Calculations with PET-OMat-S+D3(BJ) in UPET gave lattice parameter a and maximum zone-centre phonon frequency without LO shift for 6 crystals of space group P3_221. The table collects the results.

```
crystal   a (Å)  max. phonon at Γ, no LO shift (cm⁻¹)
Te       4.4178                                   135
HgTe     4.5024                                   167
TeSe     4.2503                                   178
Se       4.1755                                   208
HgSe     4.2698                                   209
HgS      4.1549                                   320
```

In most pairs of crystals, the one with the larger lattice parameter a has the lower maximum zone-centre phonon frequency without LO shift. Compare HgTe with Te. The lattice parameter a of HgTe is larger: 4.5024 Å against 4.4178 Å. The maximum zone-centre phonon frequency without LO shift of HgTe is higher: 167 cm⁻¹ against 135 cm⁻¹. In the table, 3 crystals contain tellurium. Their mean maximum zone-centre phonon frequency without LO shift is 160 cm⁻¹, against 246 cm⁻¹ for the rest. The maximum zone-centre phonon frequency without LO shift ranges from 135 cm⁻¹ for Te to 320 cm⁻¹ for HgS.